A table of Debye temperature and volume per atom for crystals that contain arsenic

Each row of the table is one of 8 crystals that contain arsenic, and the columns give the Debye temperature and volume per atom. These numbers were not measured but calculated, with PET-OMat-S+D3(BJ) in UPET.

```
crystal              elastic Debye temperature (K)  volume per atom (Å³)
In2AgAsTe2 (I-4m2)                           173.5                31.735
AlInBiAs (R3m)                               213.3                30.291
Al2Ga2In2Sb5As (Pm)                          236.5                29.823
GaIn2SbAs2 (Cm)                              233.8                28.562
Cd2As3P (C2)                                 211.5                24.083
Cd2Ge2AsP3 (C2)                              306.6                22.954
Hf3Si3As8 (C2)                               251.3                21.676
Co2SbAsS2 (P2_1)                             478.7                15.021
```

Among these crystals, the volume per atom is largest for In2AgAsTe2, where it reaches 31.735 Å³. It is smallest for Co2SbAsS2, at 15.021 Å³. Comparing any two crystals in the table, the one with the larger volume per atom will usually have the lower Debye temperature. This is a general pattern rather than a rule without exceptions. One exception is given by Al2Ga2In2Sb5As and Cd2As3P, with values of volume per atom of 29.823 Å³ and 24.083 Å³ and values of Debye temperature of 236.5 K and 211.5 K. Here the crystal with the larger volume per atom, Al2Ga2In2Sb5As, has the higher Debye temperature.